## Ionisation energy, surface energy, mean nearest-neighbour distance and minimum direct gap of selected films with (110) faces

Using Quantum ESPRESSO 7.5 at the PBE level, the ionisation energy, surface energy, mean nearest-neighbour distance and minimum direct gap were obtained for 7 films with (110) faces. They are listed below.

| crystal | crystal structure | film | ionisation energy (eV) | surface energy (J/m²) | mean nearest-neighbour distance (Å) | minimum direct gap (eV) |
|---|---|---|---|---|---|---|
| CuBr(110) | zinc blende | 8.1 Å | 5.108 | 0.019 | 2.356 | 1.6 |
| CsKSnCl6(110) | F-43m | 3.7 Å | 7.068 | 0.088 | 2.677 | 2.9 |
| CsAu(110) | CsCl type | 12.4 Å | 3.757 | 0.128 | 3.705 | 1.5 |
| Rb2BrCl(110) | P4/mmm | 11.6 Å | 5.374 | 0.149 | 3.450 | 3.9 |
| Ga2AsP(110) | Pmc2_1 | 10.3 Å | 5.070 | 0.539 | 2.376 | 1.3 |
| MgO(110) | rock salt | 18.0 Å | 4.668 | 2.139 | 2.088 | 2.1 |
| BN(110) | zinc blende | 7.7 Å | 6.575 | 2.760 | 1.516 | 3.1 |

CsKSnCl6(110) has the highest ionisation energy in the table (7.068 eV) and CsAu(110) the lowest (3.757 eV). The minimum direct gap and the ionisation energy tend to rise together. Compare Rb2BrCl(110) with CsKSnCl6(110): the minimum direct gap is 3.9 eV and 2.9 eV respectively, so Rb2BrCl(110) has the larger minimum direct gap, yet its ionisation energy is lower (5.374 eV against 7.068 eV).